Below you will find 14 crystals of 5 elements, together with their band gap and formation energy. These numbers were calculated using VASP and PBE. The mean atomic mass is included for comparison. It follows from the formula rather than from the calculations.

```
crystal        structure  mean atomic mass (u)  band gap (eV)  formation energy (eV/atom)
Ga2In6SbAsP6          Cm                    76          0.000                       −0.23
NaCu2AuHg2I8        F222                   126          0.529                       −0.45
ZnCd2HgTe2Se2         Pm                   113          0.000                       −0.45
ZrHfSiGeSe8          I-4                    84          0.000                       −0.63
ZrHfCo4Si3Ge        Amm2                    66          0.000                       −0.70
Ta4NbVC2N4          P3m1                    79          0.000                       −0.85
Al6NiRh3IrRu        Fmmm                    69          0.000                       −0.94
Y2Sc3Al2InN8        Pmm2                    37          0.728                       −1.25
NaGaInCuO4          P3m1                    42          0.000                       −1.31
RbHf2AlS5O          Amm2                    65          1.062                       −1.51
Zn2AlGa2InO8          Cm                    39          1.466                       −1.87
BaHfSnPbO6           I-4                    74          3.309                       −2.39
BaSr2Hf4PbO12     P4/mmm                    71          3.473                       −3.18
BaSrHfTiO6      P4_2/mmc                    55          2.317                       −3.23
```

The highest formation energy in this table is that of Ga2In6SbAsP6, −0.23 eV/atom, while the lowest is that of BaSrHfTiO6, −3.23 eV/atom. As a rule, crystals with a larger band gap have a lower formation energy, though there are exceptions. Not every pair follows this. The formation energy of NaCu2AuHg2I8 (−0.45 eV/atom) is higher than that of Al6NiRh3IrRu (−0.94 eV/atom), even though NaCu2AuHg2I8 has a larger band gap, 0.529 eV against 0.000 eV.